# Table of computed band gap, mean nearest-neighbour distance and shear modulus for crystals of the ReO3 type

We compute the band gap, mean nearest-neighbour distance and shear modulus of 8 crystals of the ReO3 type with PBE, using GPAW 26.7.0, and collect the results in the table below. Unlike the other columns, the mean atomic mass is not a calculated result. It follows from the formula alone.

\begin{tabular}{lrrrr}
\hline
crystal & band gap (eV) & mean atomic mass (u) & mean nearest-neighbour distance (Å) & shear modulus (GPa) \\
\hline
YBr3 & 3.08 & 82 & 2.792 & 14.08 \\
YH3 & 2.54 & 23 & 2.123 & 14.67 \\
YCl3 & 3.97 & 49 & 2.637 & 16.75 \\
YF3 & 7.21 & 36 & 2.182 & 29.29 \\
WSe3 & 0.00 & 105 & 2.471 & 30.09 \\
InF3 & 3.70 & 43 & 2.090 & 34.52 \\
ScF3 & 6.15 & 25 & 2.029 & 42.61 \\
AlF3 & 7.31 & 21 & 1.828 & 75.84 \\
\hline
\end{tabular}

The mean nearest-neighbour distance and the shear modulus run in opposite directions: where the mean nearest-neighbour distance is larger, the shear modulus is usually lower. The trend does not hold for WSe3 and YH3. Although the mean nearest-neighbour distance of WSe3 is larger (2.471 Å against 2.123 Å), its shear modulus is higher (30.09 GPa against 14.67 GPa). Of all entries, AlF3 shows the highest shear modulus, at 75.84 GPa, while YBr3 shows the lowest shear modulus, at 14.08 GPa. For the 4 entries that contain yttrium, the average shear modulus comes to 18.70 GPa, while the remaining entries average 45.77 GPa. In the series YF3 29.29 GPa, YCl3 16.75 GPa, YBr3 14.08 GPa, one element moves down its group of the periodic table, and the shear modulus decreases with every step. Measured band gaps are usually larger than those that PBE gives.